## Surface energy and mean nearest-neighbour distance for a set of films with (11-20) faces that contain nitrogen

MACE-MPA-0 calculations in MACE 0.3.16 gave the surface energy and mean nearest-neighbour distance listed here for 15 films with (11-20) faces that contain nitrogen.

| crystal | crystal structure | film | surface energy (J/m²) | mean nearest-neighbour distance (Å) |
|---|---|---|---|---|
| Ca2N(11-20) | R-3m | 8.9 Å | 0.82 | 2.2731 |
| HfNbCN(11-20) | R3m | 4.7 Å | 2.71 | 2.1690 |
| Hf4N3(11-20) | R3m | 8.0 Å | 2.02 | 2.1380 |
| GaInSbN(11-20) | R3m | 3.9 Å | 0.27 | 2.1234 |
| Ta2W2CN3(11-20) | P3m1 | 7.3 Å | 2.19 | 2.0900 |
| HgSnN2(11-20) | R3m | 5.4 Å | 0.68 | 2.0760 |
| TiNbN2(11-20) | P-6m2 | 7.4 Å | 2.34 | 2.0691 |
| ZrTiNbN3(11-20) | P3m1 | 6.2 Å | 2.11 | 2.0587 |
| Ti2CN(11-20) | R-3m | 9.1 Å | 3.14 | 2.0577 |
| Sc3AlN4(11-20) | R-3m | 4.7 Å | 2.62 | 2.0499 |
| CrMo3C2N2(11-20) | P-3m1 | 7.1 Å | 2.18 | 2.0362 |
| Ti6NO2(11-20) | P-31m | 7.7 Å | 2.22 | 2.0280 |
| TiMoN2(11-20) | P-6m2 | 4.3 Å | 2.17 | 2.0041 |
| YAl2InN4(11-20) | P3m1 | 8.5 Å | 0.85 | 1.9483 |
| ScGaN2(11-20) | R3m | 5.0 Å | 1.28 | 1.9367 |

The largest mean nearest-neighbour distance belongs to Ca2N(11-20) (2.2731 Å), the smallest to ScGaN2(11-20) (1.9367 Å). Sorting by mean nearest-neighbour distance gives no clear order in surface energy. Similar in mean nearest-neighbour distance, at 2.0760 Å and 2.0691 Å, HgSnN2(11-20) and TiNbN2(11-20) differ clearly in surface energy, at 0.68 J/m² and 2.34 J/m².